Table of mean nearest-neighbour distance, work function and density of states near the Fermi level for sheets that contain tin

This page collects 12 sheets that contain tin together with their mean nearest-neighbour distance, work function and density of states near the Fermi level, which we calculated with LDA using GPAW.

```
crystal     mean nearest-neighbour distance (Å)  work function (eV)  DOS within 0.2 eV of the Fermi level (states/eV per atom)
VPtSn2S8                                  2.366                 6.1                                                      0.294
VSnS4                                     2.372                 6.0                                                      0.534
MoSnS4                                    2.413                 5.9                                                      0.414
TiSnS4                                    2.439                 6.4                                                      0.160
NbSnS4                                    2.466                 5.8                                                      0.442
TiSnSe2S2                                 2.477                 6.1                                                      0.158
TaSnSe2S2                                 2.497                 5.4                                                      0.407
HfSnSe4                                   2.651                 6.0                                                      0.193
Zr2PtSnTe8                                2.752                 5.0                                                      0.395
ZrSn2Te6                                  2.875                 5.3                                                      0.337
SnTe2                                     2.905                 5.2                                                      0.500
In2SnTe4                                  2.920                 5.1                                                      0.246
```

Looking at the work function, the values span from 5.0 eV for Zr2PtSnTe8 to 6.4 eV for TiSnS4. Crystals with a larger mean nearest-neighbour distance mostly have a smaller work function, although the trend is not strict. One exception to this is TiSnSe2S2, which has a larger mean nearest-neighbour distance than MoSnS4 (2.477 Å against 2.413 Å), yet its work function of 6.1 eV is larger than the 5.9 eV of MoSnS4. Averaged over the 4 crystals that contain tellurium, the work function is 5.2 eV, compared with 6.0 eV for the rest.